# On the density, effective electron mass, lattice parameter a and Debye temperature of crystals of space group I-42m that contain tellurium

We consider here 8 crystals of space group I-42m that contain tellurium, whose density, effective electron mass, lattice parameter a and Debye temperature were computed with PBEsol in the unnamed plane-wave code and are listed in the table that follows.

```
crystal     density (g/cm³)  electron mass (mₑ)  a (Å)  elastic Debye temperature (K)
Zn2AlAuTe4              6.3                 0.1   6.14                         204.55
Zn2AlCuTe4              5.6                 0.1   6.03                         233.83
Mg2ZnHgTe4              5.3                 0.1   6.36                         172.35
Mg2AlAuTe4              5.2                 0.1   6.32                         176.82
Mg2GaAgTe4              4.8                 0.1   6.36                         178.48
Mg2AlCuTe4              4.5                 0.1   6.18                         204.01
Mg2AlAgTe4              4.6                 0.1   6.36                         183.47
K2AlInTe4               4.7                 0.3   8.53                         167.81
```

In most cases, the crystal with the higher Debye temperature of a given pair is the one with the smaller lattice parameter a. Compare Mg2AlAgTe4 with Mg2AlAuTe4. With 183.47 K against 176.82 K, Mg2AlAgTe4 has a higher Debye temperature, yet its lattice parameter a of 6.36 Å is larger than the 6.32 Å of Mg2AlAuTe4. A mean Debye temperature of 203.58 K is found for the 3 crystals that contain zinc, and one of 182.12 K for the remaining crystals. A steady fall in Debye temperature is seen in the series Mg2AlCuTe4 204.01 K, Mg2AlAgTe4 183.47 K, Mg2AlAuTe4 176.82 K, where only one element changes, moving down its group.